Calculations with PET-OMat-S in UPET 0.3.1 give the Young's modulus and volume per atom for the 11 crystals of space group I-42m in the table below. Unlike the other columns, the mean atomic mass needs no calculation of this kind, since the formula alone fixes it. Calculations of this kind do not tell us whether all of these crystals can actually be made. Some of them exist only on paper.

```
crystal       Young's modulus (GPa)  volume per atom (Å³)  mean atomic mass (u)
BeCd3O4                       87.72                13.712                  51.3
MgAl2Se4                      48.87                25.850                  56.3
Mg2AlCuSe4                    58.22                24.456                  56.9
AlGaIn10N12                  157.46                15.186                  58.9
MgCu2SiSe4                    65.03                22.475                  61.9
Mn2GaAgSe4                    42.48                25.607                  75.4
In2CdSiAs4                    71.19                27.209                  83.7
Zn2AlAgTe4                    48.09                30.503                  97.0
GaAgHg2Se4                    42.00                28.247                 111.8
Li2Cd2Pd7Pt5                 120.00                15.495                 122.4
GaAgHg2Te4                    38.83                34.265                 136.1
```

As a rule of thumb, a larger volume per atom goes with a lower Young's modulus in this table, with some exceptions. In2CdSiAs4 and Mg2AlCuSe4 go against the tendency. Although the volume per atom of In2CdSiAs4 is larger (27.209 Å³ versus 24.456 Å³), its Young's modulus is higher than that of Mg2AlCuSe4 (71.19 GPa versus 58.22 GPa). If we take the 4 crystals that contain silver, their Young's modulus averages 42.85 GPa. For the rest of the table the average is 86.93 GPa. Of all the crystals in the table, AlGaIn10N12 has the highest Young's modulus, 157.46 GPa, and GaAgHg2Te4 the lowest, 38.83 GPa.